For each of 13 crystals that contain tin, the table records the minimum optical phonon frequency, elastic constant C44, Young's modulus and elastic constant C33 as calculated with PET-OMat-S in UPET 0.3.1.

| crystal | min. optical phonon at Γ (cm⁻¹) | C44 (GPa) | Young's modulus (GPa) | C33 (GPa) |
|---|---|---|---|---|
| LuW6Sn6 (P6/mmm) | 42.62 | 49 | 176.51 | 296.95 |
| Co3Sn2SeS (R3m) | 96.25 | 58 | 140.88 | 182.84 |
| Ir3RuSn4 (R3) | 70.21 | 53 | 135.33 | 226.79 |
| Si11Sn (R3) | 87.41 | 47 | 132.39 | 182.57 |
| ZrHfSn (P-62m) | 55.34 | 65 | 131.00 | 133.67 |
| Si7Ge2Sn (R3m) | 49.85 | 44 | 122.53 | 158.46 |
| Rh4SnAs (R-3m) | 80.66 | 62 | 111.91 | 210.23 |
| Fe2Pt2SnSb (R3m) | 49.63 | 23 | 73.73 | 167.46 |
| Cu2AgAuSn2 (I4mm) | 49.63 | 31 | 69.76 | 128.80 |
| Fe3Co4Ni2Sn3 (P-3m1) | 34.79 | 23 | 67.51 | 225.49 |
| Ge2SnPb (P-4m2) | 35.29 | 30 | 57.58 | 60.28 |
| CaMgSn2 (P4/mmm) | 32.97 | 17 | 47.67 | 67.13 |
| GeSnPb2 (P3m1) | 24.89 | 7 | 20.49 | 64.81 |

On the whole, the elastic constant C44 is higher where the minimum optical phonon frequency is higher. One exception is Si11Sn: its minimum optical phonon frequency of 87.41 cm⁻¹ is higher than the 55.34 cm⁻¹ of ZrHfSn, but its elastic constant C44, 47 GPa, is lower than that of ZrHfSn, 65 GPa. The minimum optical phonon frequency is highest for Co3Sn2SeS and lowest for GeSnPb2, the two values being 96.25 cm⁻¹ and 24.89 cm⁻¹.